For 6 crystals of space group Fmm2 that contain tin, the table shows the density, lattice parameter b and lattice parameter a. These were obtained from LDA calculations in VASP.

| crystal | density (g/cm³) | b (Å) | a (Å) |
|---|---|---|---|
| FeCu2SnS4 | 4.851 | 7.54 | 7.51 |
| CoCu2SnSe4 | 6.129 | 7.86 | 7.85 |
| Li6Zn2Ni6GeSn | 6.426 | 10.30 | 8.21 |
| Li6Zn2Pd6GeSn | 7.579 | 11.07 | 8.48 |
| Li6Zn2Pt6GeSn | 11.426 | 11.03 | 8.56 |
| Li6Zn2Ir6GeSn | 11.815 | 10.81 | 8.46 |

Crystals with a larger lattice parameter a mostly have a larger lattice parameter b as well. There are exceptions. Li6Zn2Pt6GeSn and Li6Zn2Pd6GeSn go against this tendency. The lattice parameter a of Li6Zn2Pt6GeSn is larger, 8.56 Å against 8.48 Å. Yet its lattice parameter b is smaller, 11.03 Å against 11.07 Å. Along Li6Zn2Ni6GeSn 10.30 Å, Li6Zn2Pd6GeSn 11.07 Å, Li6Zn2Pt6GeSn 11.03 Å, one element is replaced by the next one down its group. The lattice parameter b follows no steady direction.